We computed density and volume per atom with SevenNet-l3i5 in SevenNet for 12 crystals that contain sulfur, and the table gives the results. The mean atomic mass in the table is not a calculated result: it follows directly from the chemical formula.

```
crystal           structure  density (g/cm³)  mean atomic mass (u)  volume per atom (Å³)
Cu3Se2S                P3m1              5.6                    63                  19.0
Ba2SO                  Pnnm              4.8                    81                  28.1
GaAgSO                 P3m1              5.6                    56                  16.8
Mg2SO                P4/mmm              2.9                    24                  13.8
ZnHgS2O8                 Pm              5.0                    38                  12.8
Zr3HfS8               P-4m2              4.6                    59                  21.2
FeCo2NiS6                R3              5.0                    42                  14.2
Al3Ga5Te2Se2S4           P1              3.7                    61                  27.1
AgHgAsS3                 Cc              5.6                    80                  23.9
Zn7HgSe4S4               Pm              5.0                    69                  22.8
CuS             zinc blende              4.5                    48                  17.6
ZnS               NiAs type              4.8                    49                  16.8
```

- If you compare crystals two at a time, the one with the higher mean atomic mass mostly also has the larger volume per atom.
- The tendency does not hold for Zn7HgSe4S4 compared with Al3Ga5Te2Se2S4. Although the mean atomic mass of Zn7HgSe4S4 is higher, at 69 u against 61 u, its volume per atom of 22.8 Å³ is smaller than the 27.1 Å³ of Al3Ga5Te2Se2S4.
- A mean volume per atom of 23.0 Å³ holds for the 3 crystals that contain selenium, while the rest average 18.4 Å³.